Crystals of space group Immm and their density of states near the Fermi level and lattice parameter a

For 12 crystals of space group Immm, the density of states near the Fermi level and lattice parameter a given below were obtained from PBE calculations carried out in CP2K. No calculation is needed for the mean atomic mass, which follows from the composition given by the formula.

| crystal | mean atomic mass (u) | DOS within 0.2 eV of the Fermi level (states/eV per atom) | a (Å) |
|---|---|---|---|
| ZrNiGe2 | 73.79 | 0.56 | 3.998 |
| ZrTaSi2 | 82.09 | 0.45 | 3.742 |
| Sc3NiC4 | 30.20 | 0.29 | 3.443 |
| AlW3 | 144.63 | 0.66 | 3.202 |
| AlMo3 | 78.71 | 0.76 | 3.194 |
| HfSi2 | 78.22 | 0.56 | 3.151 |
| Ta2CrC3 | 74.99 | 0.26 | 3.114 |
| Zr2Ti3N5 | 39.61 | 0.39 | 3.102 |
| Ta2VC3 | 74.81 | 0.43 | 3.095 |
| Ta2NbV2C5 | 61.67 | 0.46 | 3.093 |
| AuPd2 | 136.60 | 1.38 | 2.847 |
| Pt2Mo | 162.04 | 0.64 | 2.781 |

No crystal in the table exceeds the density of states near the Fermi level of AuPd2 (1.38 states/eV per atom), and none falls below that of Ta2CrC3 (0.26 states/eV per atom). A higher density of states near the Fermi level is, for most entries, accompanied by a higher mean atomic mass. One exception concerns Ta2NbV2C5 and Ta2CrC3. The density of states near the Fermi level is higher for Ta2NbV2C5 (0.46 states/eV per atom) than for Ta2CrC3 (0.26 states/eV per atom), whereas the mean atomic mass is lower for Ta2NbV2C5 (61.67 u) than for Ta2CrC3 (74.99 u). Averaged over the 4 crystals that contain carbon, the density of states near the Fermi level is 0.36 states/eV per atom. For the remaining crystals the mean is 0.68 states/eV per atom.